The table lists the mean nearest-neighbour distance and density of 18 crystals of space group Pm that contain sulfur, calculated with SevenNet-l3i5 in SevenNet 0.13.0. The mean atomic mass is not a calculated result. It follows from the formula.

| crystal | mean nearest-neighbour distance (Å) | mean atomic mass (u) | density (g/cm³) |
|---|---|---|---|
| Ge3SnTe2SeS | 2.70 | 88 | 5.40 |
| ZnCd5Se5S | 2.60 | 88 | 5.19 |
| Cd3HgSeS3 | 2.59 | 89 | 5.41 |
| La8SeS7O4 | 2.59 | 74 | 5.25 |
| Zn2Pb2Se3S | 2.55 | 102 | 6.18 |
| Zn2Hg2Se3S | 2.49 | 100 | 6.34 |
| Zn2Cd2Se3S | 2.48 | 78 | 5.01 |
| Mg2Zn2Se3S | 2.46 | 56 | 3.81 |
| Ga4TeSeS2 | 2.40 | 69 | 4.22 |
| Zn7HgSeS7 | 2.38 | 60 | 4.65 |
| Al4TeSeS2 | 2.37 | 47 | 2.95 |
| Zn7HgS8 | 2.37 | 57 | 4.51 |
| MgZn7S8 | 2.37 | 46 | 3.72 |
| In2Ag2S3O | 2.34 | 70 | 5.53 |
| Zr4S5O3 | 2.29 | 48 | 4.07 |
| TaNb5S4O4 | 2.24 | 60 | 5.66 |
| Zn3CdSO3 | 2.06 | 49 | 5.19 |
| Hf4Te3SO20 | 1.80 | 52 | 4.80 |

Where the density is higher, the mean atomic mass is mostly higher too. TaNb5S4O4 goes against this: its density is higher than that of ZnCd5Se5S (5.66 g/cm³ against 5.19 g/cm³), yet its mean atomic mass is lower (60 u against 88 u). Why is ZnCd5Se5S less dense than TaNb5S4O4 despite heavier atoms? Its volume per atom is larger (28.136 Å³ against 17.560 Å³), and this accounts for the difference.